### Calculated distance to the site's neighbours and change in volume per atom of point defects in crystals that contain silicon

The table lists the distance to the site's neighbours and change in volume per atom of 10 point defects in crystals that contain silicon, calculated with LDA in VASP 6.6.1.

```
crystal    crystal structure                      defect  mean distance to neighbours (Å)  change in volume (%)
MgSiO3                  C2/m   N-doped, cell of 30 atoms                             1.69                   1.1
Si3N4                 P6_3/m   C-doped, cell of 28 atoms                             1.81                   1.4
Si3Ge3N8                  Pm  Al-doped, cell of 28 atoms                             1.82                   1.7
Si11Ge                  P3m1   N-doped, cell of 48 atoms                             2.00                  −2.9
TiSiN2O                 P2_1                    16.7% Sc                             2.03                   1.6
CoSi               CsCl type                    12.5% In                             2.60                   9.8
Ta2Si                 I4/mcm  Ge-doped, cell of 24 atoms                             2.62                   0.5
Si3GeSnC3               P3m1  Pb-doped, cell of 32 atoms                             2.72                   0.8
Ta3VSi4                 Pmm2                     16.7% W                             2.76                  −0.9
LaTi3Si4                  Pm                    6.25% Sb                             2.80                   1.7
```

CoSi with 12.5% In has the largest change in volume per atom, at 9.8 %. N-doped Si11Ge has the smallest, at −2.9 %. No clear trend connects the distance to the site's neighbours with the change in volume per atom here.